## Comparing formation energy, minimum optical phonon frequency and maximum zone-centre phonon frequency without LO shift among crystals that contain lanthanum

For 8 crystals that contain lanthanum, the formation energy, minimum optical phonon frequency and maximum zone-centre phonon frequency without LO shift were computed with MACE-MPA-0. The program used was MACE. The table summarises the results.

| crystal | structure | formation energy (eV/atom) | min. optical phonon at Γ (cm⁻¹) | max. phonon at Γ, no LO shift (cm⁻¹) |
|---|---|---|---|---|
| NaLaHf2O6 | Amm2 | −3.4235 | −48.1 | 785.8 |
| LaTi2AlO6 | Pmn2_1 | −3.0083 | −152.6 | 605.8 |
| LaYGa2O6 | I-42m | −2.7896 | −179.2 | 697.6 |
| NaLaGe2O6 | I-42m | −2.2479 | −82.1 | 724.4 |
| RbLaCuO3 | Imm2 | −1.9414 | −145.8 | 503.8 |
| NaLaHf2S6 | Amm2 | −1.5385 | −60.2 | 409.3 |
| La2TiCoS6 | P4/mmm | −1.3252 | −160.3 | 388.1 |
| LaAgTeS | P2_1/c | −1.2890 | 38.1 | 237.1 |

In most cases, a crystal whose maximum zone-centre phonon frequency without LO shift is higher has a formation energy that is lower. The tendency does not hold for every pair. Compare NaLaGe2O6 and LaTi2AlO6: NaLaGe2O6 has the higher maximum zone-centre phonon frequency without LO shift (724.4 cm⁻¹ against 605.8 cm⁻¹), while its formation energy is higher (−2.2479 eV/atom against −3.0083 eV/atom). Of the crystals in the table, LaAgTeS has the highest formation energy, −1.2890 eV/atom, and NaLaHf2O6 has the lowest, −3.4235 eV/atom. If we separate the 3 crystals that contain sulfur from the rest, we find an average formation energy of −1.3842 eV/atom for this group and −2.6821 eV/atom for the remaining crystals. It is customary to report imaginary phonon frequencies as negative values, and the table follows that practice. A negative frequency therefore shows that the structure is not stable in this form.